## Calculated ionisation energy and electron affinity for films with (11-20) faces

Using VASP with LDA, we computed the ionisation energy and electron affinity of 9 films with (11-20) faces. The table gives the values.

| crystal | crystal structure | film | ionisation energy (eV) | electron affinity (eV) |
|---|---|---|---|---|
| GaAgO2(11-20) | P3m1 | 4.6 Å | 6.3 | 5.27 |
| Zn3Cd2Se2S3(11-20) | R3m | 7.9 Å | 6.2 | 4.18 |
| MgSnN2(11-20) | R3m | 8.4 Å | 5.2 | 5.07 |
| In4As3N(11-20) | R3m | 10.2 Å | 5.1 | 4.78 |
| Si2GeSnC2(11-20) | P3m1 | 5.2 Å | 4.7 | 4.69 |
| Sc2Ga5In3N10(11-20) | – | 8 Å, Sc at the surface | 4.6 | 3.13 |
| BiSb(11-20) | R3m | 8.8 Å | 4.5 | 4.43 |
| CaBe2As2(11-20) | P-3m1 | 9.5 Å | 4.2 | 3.27 |
| SrHfN2(11-20) | R-3m | 9.9 Å | 2.9 | 2.21 |

There was a general trend in the table for the ionisation energy to be higher when the electron affinity was larger. An exception to this was found in In4As3N(11-20) compared with Zn3Cd2Se2S3(11-20): 4.78 eV against 4.18 eV for the electron affinity, which is larger for In4As3N(11-20), but 5.1 eV against 6.2 eV for the ionisation energy, which is lower for In4As3N(11-20). The electron affinity was largest for GaAgO2(11-20) (5.27 eV) and smallest for SrHfN2(11-20) (2.21 eV).